This page collects change in volume per atom and density of states near the Fermi level for 12 magnesium-doped crystals. All values come from PBEsol calculations in the unnamed code.

| crystal | crystal structure | defect | change in volume (%) | DOS within 0.4 eV of the Fermi level (states/eV per atom) |
|---|---|---|---|---|
| CoSi2 | fluorite | Mg-doped, cell of 24 atoms | 2.15 | 0.44 |
| FeNi3 | Cu3Au type | Mg-doped, cell of 32 atoms | 1.61 | 0.87 |
| TaMn2 | P6_3/mmc | Mg-doped, cell of 36 atoms | 1.41 | 1.31 |
| In2Ag9Sn | P2/m | Mg-doped, cell of 24 atoms | 0.61 | 0.29 |
| InAg3 | Cu3Au type | Mg-doped, cell of 32 atoms | 0.42 | 0.30 |
| MoN | P6_3mc | Mg-doped, cell of 48 atoms | -0.12 | 0.41 |
| CdSe | rock salt | Mg-doped, cell of 54 atoms | -0.28 | 0.28 |
| GeSb2Te4 | R-3m | Mg-doped, cell of 28 atoms | -0.45 | 0.39 |
| InP | rock salt | Mg-doped, cell of 32 atoms | -0.53 | 0.51 |
| Pd5GeSn | P4/mmm | Mg-doped, cell of 28 atoms | -0.56 | 0.26 |
| InRh | CsCl type | Mg-doped, cell of 32 atoms | -0.60 | 0.46 |
| CaNbPd6 | P4/mmm | Mg-doped, cell of 32 atoms | -1.25 | 0.51 |

Of all crystals in the table, Mg-doped TaMn2 has the highest density of states near the Fermi level (1.31 states/eV per atom) and Mg-doped Pd5GeSn the lowest (0.26 states/eV per atom). We find no clear link between density of states near the Fermi level and change in volume per atom in these data.